Calculated Poisson's ratio and transverse speed of sound for crystals that contain silicon

What follows is a table of Poisson's ratio and transverse speed of sound for 12 crystals that contain silicon, computed with GFN1-xTB in tblite. Only the mean atomic mass is not a calculated value here. It is taken from the formula of each crystal.

```
crystal     structure  Poisson's ratio  mean atomic mass (u)  transverse speed of sound (km/s)
Si5SnC6            Cm           0.2386                    28                             5.569
ZrSi4GeN8         I-4           0.3679                    28                             3.544
Si5PbN8          R-3m           0.2002                    33                             5.301
Si5PbC6          P3m1           0.2383                    35                             4.940
Si5Sn            P2/m           0.2910                    43                             3.527
SiGe             R-3m           0.2814                    50                             3.291
SiGe             P3m1           0.2851                    50                             3.261
SiGe            P-6m2           0.2884                    50                             3.217
Si5Ge5Sn2        P3m1           0.3267                    62                             2.519
Si2GeSn          Fmm2           0.3607                    62                             2.365
SiGe2Sn3           Cm           0.3549                    88                             2.010
SiGe4Sn2Pb         Pm           0.3402                    95                             1.952
```

The Poisson's ratio is highest for ZrSi4GeN8 (0.3679) and lowest for Si5PbN8 (0.2002). On the whole, the Poisson's ratio goes down as the transverse speed of sound goes up: where the transverse speed of sound is higher, the Poisson's ratio is mostly lower.

An example that does not fit is ZrSi4GeN8, whose transverse speed of sound of 3.544 km/s is higher than the 3.217 km/s of SiGe (P-6m2), while its Poisson's ratio, at 0.3679, is higher than the 0.2884 of SiGe (P-6m2). The 8 crystals that contain germanium have a mean Poisson's ratio of 0.3257, the others one of 0.2420. ZrSi4GeN8 and Si5Sn have nearly the same transverse speed of sound (3.544 km/s and 3.527 km/s), but their Poisson's ratio differs clearly: 0.3679 against 0.2910.